Surface energy, work function and net spin moment per atom of films with (0001) faces: calculated values

This table gathers surface energy, work function and net spin moment per atom for 13 films with (0001) faces. All of them came from PBEsol calculations run in Quantum ESPRESSO.

```
crystal         crystal structure    film  surface energy (J/m²)  work function (eV)  net moment per atom (μB)
VGaSb(0001)                P3_112   4.6 Å                   0.91                4.26                     0.001
TaCo3(0001)                  R-3m  16.4 Å                   2.97                5.04                     0.259
LiFe6Ge4(0001)               R-3m   6.4 Å                   1.76                4.89                     1.028
Fe3Sn(0001)              P6_3/mmc   6.4 Å                   1.68                4.69                     1.722
Ni(0001)                      hcp  22.1 Å                   2.24                5.22                     0.672
Mn3Sn(0001)              P6_3/mmc   6.4 Å                   1.92                4.57                     1.498
Co3Ru(0001)              P6_3/mmc   4.0 Å                   2.58                5.12                     1.352
VSi2(0001)                 P6_222   6.3 Å                   2.41                4.25                     0.264
CrSn2(0001)                P6_422   7.4 Å                   0.57                4.19                     1.095
Co2Ni(0001)             CdI2 type  18.0 Å                   2.71                5.29                     1.327
CoNi3(0001)              P6_3/mmc   4.0 Å                   2.30                5.18                     0.967
V2O3(0001)                   R-3c   4.7 Å                   1.87                3.26                     0.788
Co(0001)                      hcp  11.9 Å                   2.52                5.15                     1.673
```

Knowing the work function of a crystal here said little about its net spin moment per atom. Among the 3 crystals that contain vanadium, the net spin moment per atom averaged 0.351 μB, against 1.159 μB among the rest.